Below, 11 silicon vacancies are compared by their defect formation energy and maximum shift of a host atom, each calculated with PBEsol as implemented in Quantum ESPRESSO.

| crystal | crystal structure | defect | defect formation energy (eV) | max. shift of a host atom (Å) |
|---|---|---|---|---|
| VSiC2 | P3m1 | Si vacancy (site 2 of 2), cell of 31 atoms | 5.92 | 0.47 |
| Ru4SiGe3 | R3 | Si vacancy, cell of 31 atoms | 3.23 | 0.12 |
| SiO2 | rutile | Si vacancy, cell of 47 atoms | 6.00 | 0.15 |
| W3Si4Ge2 | Fmm2 | Si vacancy (next to 4 Ge, 1 Si and 5 W), cell of 26 atoms | 2.21 | 0.21 |
| ZrSi2 | Cmcm | Si vacancy (next to 2 Si and 6 Zr), cell of 29 atoms | 1.44 | 0.24 |
| Si11Ge3 | R3m | Si vacancy (site 9 of 11), cell of 41 atoms | 2.60 | 1.90 |
| Si5C | I-4m2 | Si vacancy (site 1 of 3), cell of 29 atoms | 0.52 | 0.53 |
| CoNi3Si8 | Pm-3m | Si vacancy, cell of 23 atoms | 1.78 | 0.08 |
| Si2GeSn | P-4m2 | Si vacancy, cell of 31 atoms | 1.80 | 0.46 |
| Si | R-3 | Si vacancy (site 2 of 2), cell of 31 atoms | 2.42 | 0.72 |
| Ge2SiN4 | I-42d | Si vacancy, cell of 27 atoms | 10.76 | 0.13 |

No obvious connection between the maximum shift of a host atom and the defect formation energy emerges from these values. At one end of the range sits the Si vacancy in Ge2SiN4, with a defect formation energy of 10.76 eV. At the other end is the Si vacancy in Si5C, with 0.52 eV.